### Values of densities of states near the Fermi level in crystals of space group P3m1 that contain selenium

Using GPAW 26.7.0 and r2SCAN, we obtained the densities of states near the Fermi level of 12 crystals of space group P3m1 that contain selenium, listed in the table that follows. The mean atomic mass is not produced by the calculations but is fixed by the formula.

| crystal | mean atomic mass (u) | DOS within 0.2 eV of the Fermi level (states/eV per atom) |
|---|---|---|
| CuHgSeS | 93.8 | 0.54 |
| MgCuSeS | 49.7 | 0.53 |
| NiTeSe | 88.4 | 0.43 |
| PdTeSe | 104.3 | 0.40 |
| GaIn2Te2Se | 105.6 | 0.35 |
| ZrHfSnSe6 | 95.8 | 0.34 |
| MgHg2Se2S | 102.6 | 0.32 |
| AuBSe2 | 91.4 | 0.27 |
| InAgSe2 | 95.2 | 0.17 |
| Zn3SiSe | 60.6 | 0.16 |
| Cd3TeSeS | 96.0 | 0.15 |
| Mn2Cd2Te3Se | 99.6 | 0.06 |

- Of all the entries, CuHgSeS reaches the highest density of states near the Fermi level (0.54 states/eV per atom), while Mn2Cd2Te3Se has the lowest density of states near the Fermi level (0.06 states/eV per atom).
- We find no clear relation between the density of states near the Fermi level and the mean atomic mass in this table.
- For CuHgSeS and MgCuSeS the density of states near the Fermi level is nearly the same, 0.54 states/eV per atom and 0.53 states/eV per atom, whereas the mean atomic mass differs clearly: 93.8 u for CuHgSeS and 49.7 u for MgCuSeS.